For 7 crystals of space group Pmm2 that contain selenium, the mean nearest-neighbour distance and Poisson's ratio were calculated with Stillinger-Weber. The calculations were performed with LAMMPS 22 Jul 2025, and the results are collected in the table.

\begin{tabular}{lrr}
\hline
crystal & mean nearest-neighbour distance (Å) & Poisson's ratio \\
\hline
Hg4Te2SeS & 2.636 & 0.3518 \\
CdHg3Te3Se & 2.718 & 0.3311 \\
Zn4Te2SeS & 2.472 & 0.3229 \\
Zn4TeSe2S & 2.458 & 0.3143 \\
Zn3CdTe3Se & 2.575 & 0.3142 \\
Cd4Te3Se & 2.717 & 0.2899 \\
Cd4Te2SeS & 2.637 & 0.2768 \\
\hline
\end{tabular}

A systematic dependence of the Poisson's ratio on the mean nearest-neighbour distance cannot be identified from these data. The 4 crystals that contain cadmium have a mean Poisson's ratio of 0.3030, whereas the mean for the remaining crystals is 0.3297.